The values of density and minimum optical phonon frequency shown here for 8 crystals of space group Pmm2 that contain germanium come from PET-MAD-S 1.6 calculations carried out in UPET.

| crystal | density (g/cm³) | min. optical phonon at Γ (cm⁻¹) |
|---|---|---|
| TiWSiGe | 9.123 | 100 |
| Ti2V2Si3Ge | 5.167 | 107 |
| ZrVSiGe | 6.179 | 62 |
| TaV3Si3Ge | 7.323 | -130 |
| NaLaAl2Ge2 | 4.215 | 52 |
| Si5Ge2Pb5 | 6.354 | 14 |
| TiWGe2 | 9.993 | 125 |
| SiGe7 | 4.940 | 74 |

We see no consistent pattern between the minimum optical phonon frequency and the density among these entries. Averaged over the 3 entries that contain titanium, the density comes to 8.094 g/cm³, against 5.802 g/cm³ for the remaining crystals. The density is highest for TiWGe2 and lowest for NaLaAl2Ge2, at 9.993 g/cm³ and 4.215 g/cm³ respectively.

Imaginary phonon frequencies are listed as negative numbers here. Where one appears, the structure is not stable in this form.